Computed density and mean nearest-neighbour distance, crystals that contain hafnium

The table below gives calculated density and mean nearest-neighbour distance for 10 crystals that contain hafnium, obtained with PET-OMat-S as implemented in UPET. Mean atomic mass depends only on the formula, so it is listed as given rather than computed.

| crystal | structure | mean atomic mass (u) | density (g/cm³) | mean nearest-neighbour distance (Å) |
|---|---|---|---|---|
| Hf3TiW8 | R3m | 171 | 15.64 | 2.8265 |
| HfTiPd6 | P4/mmm | 108 | 11.51 | 2.7831 |
| HfTa2Nb2N5 | I4mm | 80 | 11.88 | 2.2047 |
| Hf2TiCN2 | I4mm | 74 | 10.82 | 2.1841 |
| HfO2 | I4_1/amd | 70 | 8.24 | 2.0660 |
| Zr2Hf2NbC3N2 | Imm2 | 70 | 9.50 | 2.2808 |
| Zr3Hf2TiC2N4 | Amm2 | 63 | 8.80 | 2.2483 |
| HfTiNbN3 | I4mm | 60 | 9.16 | 2.1551 |
| HfSiN2 | P-6m2 | 59 | 9.51 | 2.1327 |
| HfTi2VO8 | P2 | 38 | 5.10 | 1.9363 |

Sorting the table by mean atomic mass shows that the mean nearest-neighbour distance is mostly larger where the mean atomic mass is higher, though not in every case. One counter-example is HfTa2Nb2N5, whose mean atomic mass of 80 u is higher than the 70 u of Zr2Hf2NbC3N2. Even so, its mean nearest-neighbour distance is smaller, at 2.2047 Å compared with 2.2808 Å.

Whether each of these crystals can be made is not shown by the calculations, and some of them exist only on paper.